I calculated the volume per atom, formation energy and density of 16 crystals that contain lanthanum with MACE-MPA-0, using MACE 0.3.16, and the values are collected below.

```
crystal         structure  volume per atom (Å³)  formation energy (eV/atom)  density (g/cm³)
LaLu2YO6              R32                 14.43                     −3.6488             7.75
La2YTaO7             Cmmm                 15.03                     −3.4941             6.63
NaLaZr2O6            Pmma                 13.93                     −3.2953             5.25
La2YTi3O9           P-3m1                 12.23                     −3.2708             5.92
LaLuTi2O6          P4/mmm                 11.89                     −3.1731             7.06
NaSrLaTi4PbO12      P-42m                 12.13                     −3.0237             5.75
La2TiZnO6           Fm-3m                 12.40                     −3.0170             6.52
LaB3O6                 C2                 12.29                     −2.9081             3.61
Sr3La3Ga2O10         Fmm2                 14.86                     −2.8512             6.08
Ca2LaNbO6          P4/mmm                 16.22                     −2.6889             4.18
LaSbO4               Pbcn                 15.39                     −2.5759             5.84
Ba2LaRuO6             P-1                 16.12                     −2.5211             6.29
La2CdSnO6          P4/mmm                 14.49                     −2.2372             6.93
La4Se3N2             Pnnm                 26.41                     −1.8874             5.73
La2CoPdSi4           Amm2                 18.86                     −0.7050             6.11
LaGa3Cu              I4mm                 19.59                     −0.5697             6.98
```

As a tendency, I see a larger volume per atom in the crystals whose formation energy is higher. Compared with La2YTaO7, LaB3O6 has a higher formation energy (−2.9081 eV/atom against −3.4941 eV/atom) and still a volume per atom that is smaller (12.29 Å³ against 15.03 Å³).